For this table we took 8 crystals of the CsCl type and ran r2SCAN-L calculations in VASP to get their density and lattice parameter a. The mean atomic mass in the table was not a calculated result. It followed directly from the formula.

| crystal | density (g/cm³) | mean atomic mass (u) | a (Å) |
|---|---|---|---|
| PtRu | 16.31 | 148 | 3.11 |
| AuPd | 15.06 | 152 | 3.22 |
| NbPt | 13.97 | 144 | 3.25 |
| TiPt | 12.62 | 121 | 3.17 |
| AgRu | 11.11 | 104 | 3.15 |
| GaCo | 9.20 | 64 | 2.85 |
| CdO | 8.62 | 64 | 2.91 |
| AlRu | 7.94 | 64 | 2.99 |

As a tendency rather than a strict rule, the crystals with the larger lattice parameters a also had the higher mean atomic masses. An exception we marked was TiPt. Its lattice parameter a of 3.17 Å was larger than the 3.11 Å of PtRu, but its mean atomic mass of 121 u came out lower than the 148 u of PtRu.